Table of formation energy and mean nearest-neighbour distance for crystals that contain selenium

Listed below are 15 crystals that contain selenium with their formation energy and mean nearest-neighbour distance, as obtained from PET-OMAD-S calculations in UPET.

```json
[
  {"crystal": "Pb4TeSe2S", "structure": "C2/m", "formation energy (eV/atom)": -0.481, "mean nearest-neighbour distance (Å)": 3.030},
  {"crystal": "MgSnPb4Se4S2", "structure": "P2/m", "formation energy (eV/atom)": -0.627, "mean nearest-neighbour distance (Å)": 2.884},
  {"crystal": "Rb2Se3", "structure": "Cmc2_1", "formation energy (eV/atom)": -0.797, "mean nearest-neighbour distance (Å)": 2.802},
  {"crystal": "Na2BiSbSeS3", "structure": "Pmm2", "formation energy (eV/atom)": -0.689, "mean nearest-neighbour distance (Å)": 2.769},
  {"crystal": "KAg3Se2", "structure": "C2/m", "formation energy (eV/atom)": -0.397, "mean nearest-neighbour distance (Å)": 2.723},
  {"crystal": "Na2Cd3Se4", "structure": "P-43m", "formation energy (eV/atom)": -0.668, "mean nearest-neighbour distance (Å)": 2.704},
  {"crystal": "MgHgSe2", "structure": "P6_3mc", "formation energy (eV/atom)": -0.696, "mean nearest-neighbour distance (Å)": 2.598},
  {"crystal": "In2Se3", "structure": "P6_1", "formation energy (eV/atom)": -0.489, "mean nearest-neighbour distance (Å)": 2.589},
  {"crystal": "Cd4TeSeS2", "structure": "I-42m", "formation energy (eV/atom)": -0.531, "mean nearest-neighbour distance (Å)": 2.587},
  {"crystal": "Zn3CdTe3Se", "structure": "R3m", "formation energy (eV/atom)": -0.436, "mean nearest-neighbour distance (Å)": 2.562},
  {"crystal": "ZnCdHgSe3", "structure": "Imm2", "formation energy (eV/atom)": -0.466, "mean nearest-neighbour distance (Å)": 2.547},
  {"crystal": "Zn4CdSe5", "structure": "R3m", "formation energy (eV/atom)": -0.637, "mean nearest-neighbour distance (Å)": 2.454},
  {"crystal": "Zn2Cd2SeS3", "structure": "Cm", "formation energy (eV/atom)": -0.671, "mean nearest-neighbour distance (Å)": 2.402},
  {"crystal": "Zn2SeS", "structure": "P6_3mc", "formation energy (eV/atom)": -0.738, "mean nearest-neighbour distance (Å)": 2.352},
  {"crystal": "ZnHgSiSe2S2", "structure": "P-4", "formation energy (eV/atom)": -0.484, "mean nearest-neighbour distance (Å)": 2.290}
]
```

- Sorting the entries by mean nearest-neighbour distance does not bring the formation energy into any clear order.
- MgHgSe2 and Cd4TeSeS2 have nearly the same mean nearest-neighbour distance (2.598 Å and 2.587 Å), but their formation energy differs clearly: -0.696 eV/atom and -0.531 eV/atom.
- Across the table, the mean nearest-neighbour distance ranges from 2.290 Å for ZnHgSiSe2S2 to 3.030 Å for Pb4TeSe2S.

Whether each of these crystals can be synthesized is not established by these calculations, and some are known only as hypothetical structures.